### Calculated minimum direct gap, ionisation energy and electron affinity for films with (100) faces that contain fluorine

The data set contains 6 films with (100) faces that contain fluorine. For each, the minimum direct gap, ionisation energy and electron affinity were calculated with PBEsol, using VASP.

| crystal | crystal structure | film | minimum direct gap (eV) | ionisation energy (eV) | electron affinity (eV) |
|---|---|---|---|---|---|
| PtF4(100) | Fdd2 | 13.9 Å | 0.9 | 8.606 | 7.713 |
| ZnCdF4(100) | Cmmm | 13.9 Å | 2.5 | 8.394 | 5.923 |
| Si3SnF(100) | – | 13 Å, H-capped, F at the surface | 0.7 | 6.685 | 6.056 |
| SnPbOF2(100) | Pmmn | 11.9 Å | 2.5 | 5.877 | 3.433 |
| BaLiTeF(100) | P4/nmm | 6.7 Å | 1.6 | 3.894 | 2.245 |
| Cs2IF(100) | P4/mbm | 8.7 Å | 2.7 | 3.424 | 0.717 |

Of the crystals listed, PtF4(100) has the highest ionisation energy (8.606 eV) and Cs2IF(100) the lowest (3.424 eV). In general, a higher ionisation energy is accompanied by a larger electron affinity, with some exceptions. ZnCdF4(100) and Si3SnF(100) run against the tendency: with an ionisation energy of 8.394 eV against 6.685 eV, ZnCdF4(100) has the higher ionisation energy, whereas its electron affinity, 5.923 eV against 6.056 eV, is smaller.